Table of formation energy and band gap for crystals that contain zinc

Below are 11 crystals that contain zinc. For each, the table gives formation energy and band gap as calculated with r2SCAN in VASP 6.6.1.

\begin{tabular}{lrr}
\hline
crystal & formation energy (eV/atom) & band gap (eV) \\
\hline
LaMg2Zn2 (I4/mmm) & -0.267 & 0.0 \\
ZnCdO2 (I4\_1/amd) & -1.360 & 0.5 \\
ZnS (P4\_2/mnm) & -0.932 & 2.9 \\
Zn2Hg2PbS5 (Imm2) & -0.534 & 1.3 \\
ZnCuAgSnTe4 (Aem2) & -0.246 & 0.0 \\
ZnAgF3 (Pnma) & -2.037 & 2.0 \\
ZnPbO2 (P2\_1/m) & -1.316 & 2.3 \\
Zn2CdCu (P4/mmm) & 0.015 & 0.0 \\
Zn5CdO6 (Cm) & -1.560 & 0.9 \\
ZnPb3Se4 (Pm-3m) & -0.521 & 0.0 \\
LaZnAuBi2 (P3m1) & -0.531 & 0.0 \\
\hline
\end{tabular}

The highest formation energy is that of Zn2CdCu, at 0.015 eV/atom. The lowest formation energy is that of ZnAgF3, at −2.037 eV/atom. There is a tendency here. Crystals with a larger band gap usually have a lower formation energy. ZnS goes against this: its band gap is larger than that of Zn5CdO6 (2.9 eV against 0.9 eV), yet its formation energy is higher (−0.932 eV/atom against −1.560 eV/atom).